So we have 11 films that contain niobium. For each, the table shows the surface energy and work function, calculated with LDA. The code was GPAW.

| crystal | crystal structure | film | surface energy (J/m²) | work function (eV) |
|---|---|---|---|---|
| TiNbO4(010) | Cmmm | 6.7 Å | 0.780 | 4.3 |
| NaNbSeS(11-20) | P-6m2 | 5.1 Å | 1.269 | 4.2 |
| TaNbSb2(100) | Imm2 | 7.3 Å | 2.066 | 4.7 |
| ScNbCo2Sb2(11-20) | R3m | 6.3 Å | 2.090 | 4.4 |
| NbAs(110) | I4_1md | 8.5 Å | 2.291 | 4.3 |
| NbAlO4(100) | Cmmm | 9.5 Å | 2.594 | 6.9 |
| NbAlRu2(110) | Heusler | 6.4 Å | 2.889 | 4.8 |
| Nb2GaC(10-10) | P6_3/mmc | 5.4 Å | 2.903 | 4.6 |
| NbMo(110) | I4_1/amd | 4.5 Å | 2.903 | 4.6 |
| Nb2AsP(010) | Imm2 | 8.4 Å | 2.935 | 4.8 |
| TaNbC2(11-20) | P-6m2 | 4.5 Å | 2.969 | 4.2 |

Sort by the surface energy and look at the work function. It jumps around. No clear relation.